### Table of distance to the site's neighbours, maximum gap near the Fermi level and change in volume per atom for point defects in crystals that contain silicon

The data set covers 7 point defects in crystals that contain silicon. For each of them the distance to the site's neighbours, maximum gap near the Fermi level and change in volume per atom were calculated in VASP with PBE, and the results are listed in the table.

| crystal | crystal structure | defect | mean distance to neighbours (Å) | max. gap near the Fermi level (eV) | change in volume (%) |
|---|---|---|---|---|---|
| Si14GeSn | P-42m | As-doped, cell of 32 atoms | 2.4577 | 0.30 | 0.20 |
| SiPbB2O6 | R-3 | Sb-doped, cell of 40 atoms | 2.5790 | 2.87 | 0.03 |
| SiGe2Sn3N8 | Imm2 | Ga-doped, cell of 28 atoms | 2.1335 | 0.76 | 0.41 |
| MgSiN2 | Pna2_1 | 12.5% B | 1.6187 | 3.77 | -1.98 |
| Si4SnC5 | P3m1 | 25% Ga | 2.0397 | 0.92 | 3.75 |
| TiPtSi | I-4m2 | 25% Ta, −0.8% biaxial strain in the (001) plane | 2.5682 | 0.93 | 1.13 |
| SiC | P6_3mc | 25% B, +4.5% biaxial strain in the (0001) plane | 2.0466 | 0.23 | 3.83 |

Of all entries, SiC with 25% B has the largest change in volume per atom, at 3.83 %, while MgSiN2 with 12.5% B has the smallest change in volume per atom, at -1.98 %. Looking at the maximum gap near the Fermi level and the change in volume per atom side by side, one tends to fall as the other rises: a larger maximum gap near the Fermi level mostly comes with a smaller change in volume per atom. Set against As-doped Si14GeSn, Si4SnC5 with 25% Ga breaks the pattern: with 0.92 eV its maximum gap near the Fermi level is larger than the 0.30 eV of As-doped Si14GeSn, but with 3.75 % its change in volume per atom is larger than the 0.20 % of As-doped Si14GeSn. The maximum gap near the Fermi level hardly separates Si4SnC5 with 25% Ga (0.92 eV) from TiPtSi with 25% Ta (0.93 eV), while the change in volume per atom does: 3.75 % against 1.13 %.